### Degree of spin polarisation near the Fermi level and maximum atomic spin moment for crystals that contain cobalt: calculated values

For 13 crystals that contain cobalt, the degree of spin polarisation near the Fermi level and maximum atomic spin moment were calculated with PBE, using SIESTA 5.4.2, and are collected in the following table.

```
crystal     structure  degree of spin polarisation (%)  max. spin moment of an atom (μB)
FeCoNi           P2/m                            62.17                              2.73
Fe2Co3         I4/mmm                            58.13                              2.73
Co2Pd       CdI2 type                            62.92                              1.80
Co3NiCu          Imm2                            68.61                              1.68
CoCu             P3m1                            54.54                              1.65
Mg2Co       CdI2 type                            45.73                              1.34
AlCoNiIr        F-43m                            58.02                              1.33
Al2Co2Cu         R-3m                            55.41                              1.24
Cd2Co6CN       P4/mmm                            59.97                              1.13
ScCo2     cubic Laves                            55.95                              1.09
InCoNi       P6_3/mmc                            51.41                              0.93
AlInCoCu         P4mm                             1.23                              0.61
LaCo2P2        I4/mmm                            34.09                              0.46
```

- A tendency can be seen for the degree of spin polarisation near the Fermi level to be higher where the maximum atomic spin moment is larger.
- This does not hold for CoCu and Cd2Co6CN. The maximum atomic spin moment of CoCu is larger (1.65 μB against 1.13 μB), but its degree of spin polarisation near the Fermi level is lower, at 54.54 % against 59.97 %.
- A further exception is found for Mg2Co and ScCo2: Mg2Co has the larger maximum atomic spin moment (1.34 μB against 1.09 μB), yet its degree of spin polarisation near the Fermi level is lower than that of ScCo2 (45.73 % against 55.95 %).